# A comparison of ionisation energy, minimum direct gap and electron affinity across films with (110) faces

For 11 films with (110) faces, the ionisation energy, minimum direct gap and electron affinity were calculated with HSEsol, using VASP, and the results are collected in the following table. The structures used here are those obtained from a previous relaxation with PBE.

| crystal | crystal structure | film | ionisation energy (eV) | minimum direct gap (eV) | electron affinity (eV) |
|---|---|---|---|---|---|
| InN(110) | zinc blende | 5.4 Å | 5.9 | 1.432 | 4.6 |
| SnS(110) | Pnma | 7.6 Å | 5.6 | 1.568 | 4.1 |
| InP(110) | zinc blende | 12.6 Å | 5.7 | 1.673 | 4.0 |
| GaCuSe2(110) | I-42d | 6.0 Å | 6.1 | 1.902 | 4.5 |
| InAs(110) | zinc blende | 4.4 Å | 5.6 | 2.196 | 3.4 |
| NaAgO(110) | half-Heusler | 4.0 Å | 5.7 | 2.639 | 3.7 |
| NaLaO2(110) | I4_1/amd | 8.5 Å | 4.3 | 2.882 | 1.5 |
| SiO2(110) | C222_1 | 13.2 Å | 7.7 | 3.129 | 4.6 |
| CsH(110) | CsCl type | 5.4 Å | 3.4 | 3.493 | 0.6 |
| MgO(110) | rock salt | 18.0 Å | 5.8 | 3.521 | 2.3 |
| KI(110) | CsCl type | 12.3 Å | 5.8 | 3.943 | 1.8 |

In general, the electron affinity decreases as the minimum direct gap increases, although the correspondence is not strict. SiO2(110) departs from this trend. Its minimum direct gap is larger than that of InP(110) (3.129 eV against 1.673 eV), yet its electron affinity is larger (4.6 eV against 4.0 eV).